Crystals that contain gallium: calculated density and mean nearest-neighbour distance

The values of density and mean nearest-neighbour distance below were calculated, not measured. They cover 8 crystals that contain gallium and were obtained with GFN1-xTB in tblite 0.8.0. The mean atomic mass column is derived from the formula alone.

| crystal | mean atomic mass (u) | density (g/cm³) | mean nearest-neighbour distance (Å) |
|---|---|---|---|
| Ga3In2As5 (R3m) | 81.3 | 5.4 | 2.50 |
| Al3Ga4SbAs6 (I-4m2) | 66.5 | 4.7 | 2.46 |
| AlGa2As3 (P6_3mc) | 65.2 | 4.7 | 2.46 |
| Al4Ga4SbAs7 (Pm) | 64.6 | 4.6 | 2.45 |
| Ga3In4P7 (R3m) | 63.2 | 4.3 | 2.48 |
| Ga4AsP3 (Cm) | 55.8 | 4.1 | 2.45 |
| Al2GaInP4 (P-42m) | 45.3 | 3.3 | 2.42 |
| Al2GaP3 (Cm) | 36.1 | 2.8 | 2.40 |

On the whole, the mean nearest-neighbour distance follows the density upward. Al3Ga4SbAs6 and Ga3In4P7 go against the tendency. The density is higher for Al3Ga4SbAs6, at 4.7 g/cm³ against 4.3 g/cm³. Its mean nearest-neighbour distance is still smaller, at 2.46 Å against 2.48 Å.